**Crystals of four elements: computed volume per atom and formation energy**

The table lists the volume per atom and formation energy of 6 crystals of four elements, which we calculate with PBE in CP2K.

```
crystal      structure  volume per atom (Å³)  formation energy (eV/atom)
GaTlBiI         P6_3mc                  40.0                     -0.0692
ScAuTeS            R3m                  27.6                     -0.8144
In5Ag4Au2Sn         Cm                  22.2                     -0.0221
Ba4Zr3TaO12      Im-3m                  15.0                     -3.2081
Ta2NbCN2            Cm                  11.8                     -0.9285
TiNbV2N4          P3m1                  11.2                     -1.1536
```

GaTlBiI has the largest volume per atom in the table (40.0 Å³), and TiNbV2N4 has the smallest volume per atom (11.2 Å³). The volume per atom and the formation energy tend to move together: where the volume per atom is larger, the formation energy is usually higher too. A case that does not fit is the comparison of GaTlBiI (volume per atom 40.0 Å³, formation energy -0.0692 eV/atom) with In5Ag4Au2Sn (volume per atom 22.2 Å³, formation energy -0.0221 eV/atom), where the larger volume per atom is accompanied by a lower formation energy.